Calculated values of the formation energy and lattice parameter a are reported here for 14 crystals of space group Im-3m. All calculations were carried out in Quantum ESPRESSO 7.5 at the LDA level.

```
crystal	formation energy (eV/atom)	a (Å)
Na4Ta3NbO12	-2.908	7.84
Sc4AgRh3	-0.822	6.39
Al7Pt3	-0.792	8.66
Al7Pd3	-0.596	8.64
Sc4Ag3Rh	-0.474	6.58
Sc4CuAg3	-0.300	6.60
Sc4Cu3Ag	-0.274	6.43
V7Pt	-0.231	5.88
V7Rh	-0.187	5.85
V7Ru	-0.167	5.85
YAl4Ni3	-0.068	6.11
Fe7Co	0.008	5.52
V7Cu	0.040	5.81
Fe7Pd	0.108	5.65
```

A tendency is seen for the lattice parameter a to fall as the formation energy rises: a higher formation energy mostly goes with a smaller lattice parameter a. An exception is found in Sc4CuAg3 and Sc4AgRh3: the formation energy of Sc4CuAg3 is higher (−0.300 eV/atom against −0.822 eV/atom), yet its lattice parameter a is larger (6.60 Å against 6.39 Å).